## Calculated minimum optical phonon frequency and lattice parameter a of crystals of space group I4/m that contain oxygen

This page collects calculated minimum optical phonon frequency and lattice parameter a for 12 crystals of space group I4/m that contain oxygen. The calculations used MACE-MPA-0+D3(BJ) as implemented in MACE 0.3.16. The mean atomic mass is not a calculated result. It follows from the formula.

| crystal | mean atomic mass (u) | min. optical phonon at Γ (cm⁻¹) | a (Å) |
|---|---|---|---|
| Sr2TaBiO6 | 66 | −114.31 | 5.8944 |
| Sr2VBiO6 | 53 | −81.91 | 5.7531 |
| Mg2ZrSnO6 | 35 | −283.58 | 5.5983 |
| Sr2ZrHfO6 | 54 | −84.38 | 5.7721 |
| ScTaPb2O6 | 74 | −59.32 | 5.7291 |
| Sr2HfSnO6 | 57 | −74.30 | 5.7228 |
| Sr2TiPbO6 | 53 | −71.55 | 5.6962 |
| Sr2BiAsO6 | 56 | −78.54 | 5.7489 |
| Sr2NbBiO6 | 57 | −112.98 | 5.9024 |
| Sr2ZrSnO6 | 48 | −80.06 | 5.7560 |
| Sr2HfTiO6 | 50 | −37.14 | 5.6335 |
| K4IrO4 | 46 | 107.55 | 7.7876 |

The lattice parameter a and the minimum optical phonon frequency show no clear relation in this table. The 3 crystals that contain zirconium have a mean minimum optical phonon frequency of −149.34 cm⁻¹, the others one of −58.06 cm⁻¹.

Negative values here are imaginary frequencies rather than real ones, and they indicate that the structure is unstable in this form.